Below you will find 7 silicon vacancies, each with its outward shift of the neighbours and maximum shift of a host atom as calculated in MACE with MACE-MPA-0.

```
crystal,crystal structure,defect,mean outward shift of neighbours (Å),max. shift of a host atom (Å)
TiSi2O6,C222,"Si vacancy, cell of 35 atoms",-0.295,1.167
Si15Ge,Cm,"Si vacancy (site 7 of 15), cell of 47 atoms",-0.535,1.877
SiSn,zinc blende,"Si vacancy, cell of 31 atoms",-0.279,0.279
Si13Ge3,Cm,"Si vacancy (site 2 of 13), cell of 31 atoms",-0.259,0.516
TiSi2,Fddd,"Si vacancy, cell of 35 atoms",-0.006,0.076
WSi2,I4/mmm,"Si vacancy, cell of 26 atoms",-0.011,0.094
CoNi3Si8,Pmmm,"Si vacancy (next to 1 Co and 3 Ni), cell of 23 atoms",0.068,0.104
```

There is a tendency for a larger outward shift of the neighbours to go with a smaller maximum shift of a host atom. It is a tendency, not a strict rule. The tendency does not hold for the Si vacancy in Si13Ge3 and the Si vacancy in SiSn. Although the Si vacancy in Si13Ge3 has a larger outward shift of the neighbours (-0.259 Å against -0.279 Å), its maximum shift of a host atom (0.516 Å) is larger than that of the Si vacancy in SiSn (0.279 Å).